For 7 crystals of space group P3m1 that contain nitrogen, the table gives the minimum direct gap, density and formation energy calculated with PBE in GPAW 26.7.0.

```json
[
  {"crystal": "Ga3InN4", "minimum direct gap (eV)": 0.534, "density (g/cm³)": 6.04, "formation energy (eV/atom)": -0.2289},
  {"crystal": "Ga3AsN4", "minimum direct gap (eV)": 0.866, "density (g/cm³)": 5.37, "formation energy (eV/atom)": 0.0273},
  {"crystal": "YGaN2", "minimum direct gap (eV)": 1.009, "density (g/cm³)": 5.09, "formation energy (eV/atom)": -0.8009},
  {"crystal": "YGa3N4", "minimum direct gap (eV)": 1.477, "density (g/cm³)": 5.41, "formation energy (eV/atom)": -0.5571},
  {"crystal": "Sc3AlIn2N6", "minimum direct gap (eV)": 1.533, "density (g/cm³)": 4.60, "formation energy (eV/atom)": -0.9579},
  {"crystal": "AlGa5N6", "minimum direct gap (eV)": 1.859, "density (g/cm³)": 5.33, "formation energy (eV/atom)": -0.5524},
  {"crystal": "BeSiN2", "minimum direct gap (eV)": 3.647, "density (g/cm³)": 3.13, "formation energy (eV/atom)": -0.9897}
]
```

Of all entries, Ga3AsN4 has the highest formation energy, at 0.0273 eV/atom, and BeSiN2 the lowest, at −0.9897 eV/atom. In most cases, the crystals whose density is higher also have a higher formation energy. One exception is Ga3InN4: its density is higher than that of Ga3AsN4 (6.04 g/cm³ against 5.37 g/cm³), yet its formation energy is lower (−0.2289 eV/atom against 0.0273 eV/atom).